Carbon vacancies: outward shift of the neighbours and maximum shift of a host atom

I calculated the outward shift of the neighbours and maximum shift of a host atom of 17 carbon vacancies with PBEsol in GPAW, and the table below lists the results.

```
crystal	crystal structure	defect	mean outward shift of neighbours (Å)	max. shift of a host atom (Å)
WMoC2	Pmm2	C vacancy (next to 4 Mo and 2 W), cell of 31 atoms	0.016	0.028
Si3GeC2	Pmm2	C vacancy (site 2 of 3), cell of 23 atoms	-0.161	0.327
NbC	rock salt	C vacancy, cell of 31 atoms	0.108	0.108
Hf5NbC6	P-3m1	C vacancy (site 1 of 3), cell of 47 atoms	0.066	0.071
Si5PbC6	Pm	C vacancy (site 1 of 6), cell of 23 atoms	0.176	0.514
TaSi3C4	P3m1	C vacancy (site 1 of 4), cell of 31 atoms	-0.176	0.204
Si4SnC5	R3m	C vacancy (site 5 of 5), cell of 39 atoms	0.026	0.143
Zr2CS	P6_3/mmc	C vacancy, cell of 31 atoms	0.074	0.074
YCI	–	C vacancy, sheet, cell of 23 atoms	-0.635	0.635
YB2C2	P4/mbm	C vacancy, cell of 39 atoms	0.067	0.512
TiTa2C3	Immm	C vacancy (site 2 of 2), cell of 29 atoms	0.089	0.107
SnC	P6_3mc	C vacancy (site 2 of 2), cell of 31 atoms	-0.053	0.115
GeC	P6_3mc	C vacancy (site 2 of 2), −2% biaxial strain in the (0001) plane, cell of 31 atoms	-0.037	0.068
Si2GeC	Pm	C vacancy (site 2 of 3), cell of 23 atoms	-0.194	1.129
Ta2C	CdI2 type	C vacancy, cell of 26 atoms	0.034	0.036
Ti2C	Fd-3m	C vacancy, cell of 23 atoms	0.015	0.045
SrHfB2C2	P-3m1	C vacancy, cell of 23 atoms	0.107	0.115
```

The C vacancy in Si5PbC6 has the largest outward shift of the neighbours in the table, 0.176 Å, and the C vacancy in YCI the smallest, −0.635 Å. As far as I can tell, the maximum shift of a host atom and the outward shift of the neighbours vary independently in this table.